Let's look at 18 crystals that contain palladium. We use MACE 0.3.16 with MACE-MPA-0 to calculate their volume per atom, elastic constant C13 and minimum optical phonon frequency, and the table sums them up.

| crystal | structure | volume per atom (Å³) | C13 (GPa) | min. optical phonon at Γ (cm⁻¹) |
|---|---|---|---|---|
| Pd5Ge2 | R-3m | 15.83 | 107.3 | 70.55 |
| In3Cu2Au4Pd3 | P3m1 | 20.15 | 69.9 | 29.33 |
| BaPdSiGe2 | I4mm | 21.67 | 44.2 | 92.94 |
| Ni3Pd3Sb2 | I-4m2 | 14.86 | 122.3 | 55.51 |
| Zr3Al3Cu2Pd | P-62m | 17.22 | 92.9 | 101.59 |
| Hf2Al3Pd | R-3m | 17.20 | 85.1 | 94.34 |
| PdS | NiAs type | 16.69 | 103.1 | 60.38 |
| NiPdSi4 | P4/mmm | 14.98 | 121.7 | 46.42 |
| Ag3Pd3Sn2 | P-6m2 | 17.82 | 75.0 | 32.38 |
| AgAuPdBi | R-3m | 19.98 | 70.7 | 27.99 |
| CoPdSiGe | P4mm | 13.53 | 111.1 | 122.96 |
| Pd8SiGe3 | P-6m2 | 15.18 | 109.9 | -59.26 |
| Co7Pd6Pt | P4/mmm | 13.43 | 148.8 | 39.66 |
| FePd | NiAs type | 14.07 | 93.6 | 63.84 |
| Co3Pd | P-6m2 | 12.20 | 104.4 | 93.28 |
| Ni3Pd4 | R-3m | 13.67 | 111.5 | 47.53 |
| Au3Pd3Sb2 | R-3m | 18.72 | 74.4 | 30.11 |
| Pd4Bi3Sb | P-6m2 | 22.69 | 64.9 | 42.05 |

The elastic constant C13 runs from 44.2 GPa for BaPdSiGe2 up to 148.8 GPa for Co7Pd6Pt. The table shows a clear tendency. Crystals whose elastic constant C13 is higher mostly have a volume per atom that is smaller. Compare Ni3Pd3Sb2 with Co3Pd. With 122.3 GPa against 104.4 GPa, Ni3Pd3Sb2 has the higher elastic constant C13, yet its volume per atom of 14.86 Å³ comes out larger than the 12.20 Å³ we find for Co3Pd. The same thing happens with Pd5Ge2 and FePd. Going from FePd to Pd5Ge2, the elastic constant C13 rises from 93.6 GPa to 107.3 GPa, and still the volume per atom of Pd5Ge2, at 15.83 Å³, is larger than the 14.07 Å³ of FePd. Compare PdS and Co3Pd. Their elastic constant C13 is nearly equal (103.1 GPa and 104.4 GPa), while their volume per atom is clearly apart (16.69 Å³ and 12.20 Å³).

When a phonon frequency in the table shows up negative, read it as imaginary. An imaginary frequency means the crystal does not stay stable in this form. We cannot tell from calculations of this kind whether each crystal here can actually be made, and some are known only on paper.